Crystals of space group R3m: elastic constant C12, elastic constant C11 and shear modulus

The table lists the elastic constant C12, elastic constant C11 and shear modulus of 12 crystals of space group R3m. All values were calculated with rev-vdW-DF2 in CP2K 2026.2.

| crystal | C12 (GPa) | C11 (GPa) | shear modulus (GPa) |
|---|---|---|---|
| Hg2TeSe | 31.70 | 57.52 | 11 |
| ZnSnS2 | 33.70 | 84.12 | 15 |
| SnBiSbTe4 | 17.10 | 69.97 | 21 |
| HfSeS | 50.95 | 145.20 | 22 |
| GeSnTeSe | 20.53 | 81.63 | 22 |
| GeSb2Se4 | 24.64 | 87.47 | 24 |
| ScSbTeSe2 | 24.05 | 86.53 | 25 |
| Sb2Te2S | 25.76 | 83.27 | 26 |
| GeS | 30.40 | 106.28 | 29 |
| Al2TeC | 36.74 | 167.01 | 41 |
| Al5As3P2 | 44.66 | 139.16 | 43 |
| Ge3C | 54.52 | 138.56 | 50 |

Crystals with a higher shear modulus tend to have a higher elastic constant C11 as well. Compare Sb2Te2S and HfSeS. The shear modulus is 26 GPa for Sb2Te2S and 22 GPa for HfSeS, so Sb2Te2S has the higher shear modulus. Still, its elastic constant C11 of 83.27 GPa is lower than the 145.20 GPa of HfSeS. Likewise, GeSnTeSe has a higher shear modulus than ZnSnS2, at 22 GPa against 15 GPa, and still a lower elastic constant C11, at 81.63 GPa against 84.12 GPa.